Table of density and volume per atom, crystals with the rock-salt structure

For 10 crystals with the rock-salt structure, the density and volume per atom were calculated with SevenNet-0 using SevenNet. The results are collected in the following table. The column for mean atomic mass requires no calculation of the kind described above. It is determined by the formula.

```
crystal  density (g/cm³)  volume per atom (Å³)  mean atomic mass (u)
LiH                0.821                  8.04                     4
CsCl               3.268                 42.77                    84
TiSi               3.802                 16.59                    38
LaP                5.102                 27.64                    85
MnO                5.151                 11.43                    35
CdS                5.748                 20.87                    72
AgBr               6.215                 25.09                    94
NbN                8.045                 11.03                    53
HoBi               9.848                 31.53                   187
PbO               10.097                 18.35                   112
```

CsCl shows the largest volume per atom, 42.77 Å³, whereas LiH shows the smallest, 8.04 Å³. Crystals with a larger volume per atom tend to have a higher mean atomic mass as well. Comparing CsCl with PbO gives a counterexample. The volume per atom is larger for CsCl (42.77 Å³ against 18.35 Å³), while the mean atomic mass is lower (84 u against 112 u).